For 10 point defects in crystals that contain tellurium, the change in volume per atom and distance to the site's neighbours were calculated with PBE in VASP 6.6.1 and are given in the table.

```
crystal      crystal structure                                                              defect  change in volume (%)  mean distance to neighbours (Å)
MgZnTe2                  P-4m2                                           P-doped, cell of 32 atoms                 −2.18                             2.42
CuBiTeO                 P4/nmm                                           P-doped, cell of 32 atoms                 −1.83                             2.36
ZnCdTeSe                  P3m1                                                            12.5% Sb                 −0.38                             2.74
CdHg6Te5Se2                R3m                                                            6.67% Sb                 −0.33                             2.77
MgCdTeS                   P3m1  Li-doped, +1% biaxial strain in the (0001) plane, cell of 36 atoms                  0.26                             2.65
B2Te5                     I4/m                                          Zn-doped, cell of 28 atoms                  0.53                             2.63
Zn5Cd2Te6S                 R3m                                                            6.67% Ga                  0.75                             2.79
Hg5Te4S                    R3m                                                            8.33% Cl                  0.76                             3.06
InCuTeS             I2_12_12_1                                                              25% Sn                  1.46                             2.81
Mg2Cd2Te3Se               Amm2                                          Bi-doped, cell of 32 atoms                  1.74                             2.91
```

As a tendency, the distance to the site's neighbours increases with the change in volume per atom. Zn-doped B2Te5 and ZnCdTeSe with 12.5% Sb are one exception to this tendency: Zn-doped B2Te5 has the larger change in volume per atom (0.53 % against −0.38 %), yet its distance to the site's neighbours is smaller (2.63 Å against 2.74 Å).